Worked example with crystals of space group Imm2 that contain selenium: formation energy and band gap

In this example, VASP 6.6.1 and LDA were used to calculate the formation energy and band gap for 10 crystals of space group Imm2 that contain selenium, and the results are collected in the table below. Keep in mind that the mean atomic mass needs no calculation of this kind, since the formula already fixes it.

```
crystal      mean atomic mass (u)  formation energy (eV/atom)  band gap (eV)
Zn3Pb2Te4Se                 120.0                       -0.26          0.000
Hg4PbSe5                    140.4                       -0.18          0.474
Mg2Zn3Te4Se                  83.4                       -0.61          1.353
Y4Te4SeS                     97.7                       -1.42          0.439
GeSb2Te3Se                  111.1                       -0.04          0.000
GeSb2Te2Se2                 104.2                       -0.07          0.000
Zn3Cd2Te4Se                 101.0                       -0.40          0.743
GeBi2Te2Se2                 129.1                       -0.12          0.000
Mg4PbSe5                     69.9                       -1.02          1.393
ZnCdHgSe3                   102.5                       -0.45          0.000
```

Next, compare formation energy and mean atomic mass. In this table, a higher formation energy usually goes along with a higher mean atomic mass. Not every pair follows it. Compare GeSb2Te3Se and Hg4PbSe5: the formation energy of GeSb2Te3Se is -0.04 eV/atom, that of Hg4PbSe5 is -0.18 eV/atom, but for the mean atomic mass we find 111.1 u for GeSb2Te3Se and 140.4 u for Hg4PbSe5, so the mean atomic mass of GeSb2Te3Se is lower. On average, the formation energy is -0.08 eV/atom for the 3 crystals that contain germanium and -0.62 eV/atom for the remaining ones. Looking down the column, GeSb2Te3Se has the highest formation energy in the table (-0.04 eV/atom), while Y4Te4SeS has the lowest (-1.42 eV/atom).